Distance to the site's neighbours, substitution energy and change in volume per atom across a set of thallium-doped crystals

The 7 thallium-doped crystals in the following table are characterised by their distance to the site's neighbours, substitution energy and change in volume per atom, each value being the result of a calculation with r2SCAN in the unnamed code.

```
crystal     crystal structure                      defect  mean distance to neighbours (Å)  substitution energy (eV)  change in volume (%)
CdP2                   Pna2_1  Tl-doped, cell of 24 atoms                            2.751                      1.44                 2.038
Ge7Sn                    Amm2  Tl-doped, cell of 32 atoms                            2.602                      1.08                 0.277
AlAgO2               P6_3/mmc  Tl-doped, cell of 32 atoms                            2.162                      8.49                 5.657
In2SnBi2                 C2/m  Tl-doped, cell of 30 atoms                            3.216                     -0.09                 0.869
In3AgP2Se2              P-4m2  Tl-doped, cell of 32 atoms                            2.609                      1.06                 0.443
GaCuSe2                 I-42d  Tl-doped, cell of 32 atoms                            2.661                      1.30                 2.119
WSi2                   P6_222  Tl-doped, cell of 27 atoms                            2.731                      3.64                 3.273
```

The change in volume per atom and the substitution energy tend to go together: where the change in volume per atom is larger, the substitution energy is mostly higher as well. Compare Tl-doped In2SnBi2 and Tl-doped Ge7Sn. Although the change in volume per atom of Tl-doped In2SnBi2 is larger (0.869 % against 0.277 %), its substitution energy (-0.09 eV) is lower than the 1.08 eV of Tl-doped Ge7Sn. The substitution energies range from -0.09 eV for Tl-doped In2SnBi2 up to 8.49 eV for Tl-doped AlAgO2.